# Change in volume per atom and distance to the site's neighbours of point defects in crystals that contain nickel

The change in volume per atom and distance to the site's neighbours given here for 13 point defects in crystals that contain nickel are results of PET-MAD-S 1.6 calculations carried out with UPET.

```
crystal      crystal structure                                         defect  change in volume (%)  mean distance to neighbours (Å)
Ni3P                       I-4                     Cl-doped, cell of 32 atoms                 1.437                           2.3990
ScNi                    P4/mmm  25% Pt, +3% biaxial strain in the (001) plane                 2.442                           2.9527
Ni6Pt2Si7Ge                 Pm                                       16.7% Al                 6.151                           2.7196
Zr3Ni3Sb4                I-43d                     Pt-doped, cell of 40 atoms                 1.073                           2.7513
CaNi2              cubic Laves                     Cd-doped, cell of 24 atoms                -1.554                           2.9234
NbNiSi            half-Heusler                     Ti-doped, cell of 24 atoms                -0.720                           2.3938
Ti2TaNi6Pt3               Pmm2                                       8.33% Cu                 0.577                           2.6601
NiPtGe                    Pmmn                                       8.33% Cu                 0.436                           2.6769
Ni4Pt3SiGe3               P3m1                                       16.7% Sb                 3.342                           2.6277
NiMoP                    P-62m                                       11.1% As                 1.159                           2.2850
Ni3Sn2S2                  R-3m                     Se-doped, cell of 28 atoms                 0.905                           2.2865
AlNi                 CsCl type                     Zn-doped, cell of 32 atoms                -0.128                           2.5027
In3Ni2                   P-3m1                     Ga-doped, cell of 30 atoms                -1.210                           2.5206
```

For these crystals, the change in volume per atom shows no clear dependence on the distance to the site's neighbours. Among the crystals listed, the change in volume per atom is largest for Ni6Pt2Si7Ge with 16.7% Al at 6.151 % and smallest for Cd-doped CaNi2 at -1.554 %.